This memo covers 15 crystals of space group P4/mmm. For each one the table gives the Debye temperature, bulk modulus and Poisson's ratio, calculated with r2SCAN in GPAW.

| crystal | elastic Debye temperature (K) | bulk modulus (GPa) | Poisson's ratio |
|---|---|---|---|
| TaCu | 276.58 | 189.1 | 0.3650 |
| LiPb | 155.39 | 35.6 | 0.3293 |
| Mg4SiGe | 524.81 | 58.9 | 0.1650 |
| Cs2IBr | 101.30 | 10.5 | 0.3010 |
| MgAl | 503.08 | 60.1 | 0.2441 |
| GeSnSe2 | 287.92 | 57.4 | 0.2292 |
| In2AsP | 292.57 | 78.5 | 0.2884 |
| NaLiCl2 | 379.65 | 31.7 | 0.2336 |
| ZrTaC2 | 642.68 | 280.6 | 0.2059 |
| GeSnTe2 | 247.50 | 47.5 | 0.2112 |
| CsZn4AsP2 | 270.89 | 42.3 | 0.2412 |
| HgPbTe2 | 143.94 | 42.8 | 0.3326 |
| ZrAl | 426.15 | 109.6 | 0.2662 |
| GeSnS2 | 322.80 | 63.3 | 0.2612 |
| MnAl2 | 567.23 | 92.0 | 0.1937 |

No crystal in the table exceeds ZrTaC2 in Debye temperature (642.68 K), and none falls below Cs2IBr (101.30 K). Sorting the table by Poisson's ratio puts most crystals in roughly the reverse order by Debye temperature, so a higher Poisson's ratio usually means a lower Debye temperature. I find that ZrAl and GeSnTe2 break the tendency. ZrAl has the higher Poisson's ratio (0.2662 to 0.2112), while its Debye temperature, 426.15 K, is higher than that of GeSnTe2, 247.50 K. I split the table into the 3 crystals that contain aluminium and the remainder. The mean Debye temperature is 498.82 K in the first group and 303.84 K in the second.